For 11 sheets that contain tellurium I have put together the mean nearest-neighbour distance and density of states near the Fermi level below. None of these numbers are measured. They come from PBE+D3(BJ) calculations run in GPAW 26.7.0.

| crystal | form | mean nearest-neighbour distance (Å) | DOS within 0.2 eV of the Fermi level (states/eV per atom) |
|---|---|---|---|
| In2Te3 | parallel, Te over Te | 2.92 | 0.420 |
| MoTe2 | 3 layers | 2.72 | 0.324 |
| Mo2Te3Se | single layer | 2.65 | 0.324 |
| HfTeS | turned 180°, Te over Te | 2.65 | 0.225 |
| PtTe | 3 layers | 2.60 | 0.477 |
| Pt3Te2Se4 | 2 layers | 2.58 | 0.306 |
| TiTeS | single layer | 2.52 | 0.446 |
| WTeS | 2 layers | 2.52 | 0.278 |
| Cu2TeS | single layer | 2.38 | 0.512 |
| WTeC | 3 layers | 2.29 | 0.530 |
| B2TeS2 | parallel, S over a deeper S | 2.04 | 0.298 |

In2Te3 has the largest mean nearest-neighbour distance in the table, at 2.92 Å. The smallest mean nearest-neighbour distance belongs to B2TeS2, at 2.04 Å. I could not find any clear connection between the mean nearest-neighbour distance and the density of states near the Fermi level in these crystals. PtTe and Pt3Te2Se4 have nearly the same mean nearest-neighbour distance (2.60 Å and 2.58 Å), but their density of states near the Fermi level differs clearly: 0.477 states/eV per atom against 0.306 states/eV per atom.